## Crystals that contain aluminium: bulk modulus, density and transverse speed of sound

Below are 17 crystals that contain aluminium with their bulk modulus, density and transverse speed of sound. Each value was calculated in UPET with PET-OMAD-S.

| crystal | structure | bulk modulus (GPa) | density (g/cm³) | transverse speed of sound (km/s) |
|---|---|---|---|---|
| TaAl2PO8 | P2 | 236.3 | 6.0 | 4.32 |
| Ta6AlGeC4 | P-6m2 | 215.4 | 13.1 | 2.91 |
| Sc6AlInN8 | P2 | 203.6 | 4.9 | 5.28 |
| ScAlIn2N4 | Cmmm | 199.0 | 6.6 | 4.05 |
| Ga3AlN4 | Pm | 186.8 | 5.4 | 4.37 |
| AlGa5N6 | Cm | 185.0 | 5.7 | 4.27 |
| AlGaCo2 | Heusler | 181.9 | 7.9 | 3.36 |
| Y3Al3In2N8 | Cm | 161.9 | 6.1 | 3.87 |
| AlIn2Ni3 | P-3m1 | 136.6 | 8.6 | 2.12 |
| ZrHf3Al2C2 | P3m1 | 124.6 | 8.9 | 3.15 |
| Al2Ga4AsP2N3 | C2 | 115.4 | 4.6 | 3.64 |
| Ti2TaAl5 | P4/mmm | 112.3 | 5.4 | 3.69 |
| Al3Cu | Cmmm | 90.8 | 4.1 | 3.10 |
| Al3GaAs3P | R3m | 69.4 | 3.8 | 3.13 |
| Al2GaInB2Sb6 | C2 | 60.0 | 5.3 | 2.32 |
| Al8Sb7As | Fmm2 | 53.1 | 4.2 | 2.66 |
| Al2InSb3 | Imm2 | 45.4 | 4.8 | 2.25 |

The highest transverse speed of sound belongs to Sc6AlInN8 (5.28 km/s). The lowest transverse speed of sound belongs to AlIn2Ni3 (2.12 km/s). Sorting by bulk modulus roughly sorts by transverse speed of sound too. Crystals with a higher bulk modulus mostly have a higher transverse speed of sound. One exception is Ta6AlGeC4. It has a higher bulk modulus than Y3Al3In2N8 (215.4 GPa against 161.9 GPa), but its transverse speed of sound is lower (2.91 km/s against 3.87 km/s). The 3 crystals that contain antimony have a mean transverse speed of sound of 2.41 km/s. The others have a mean of 3.66 km/s.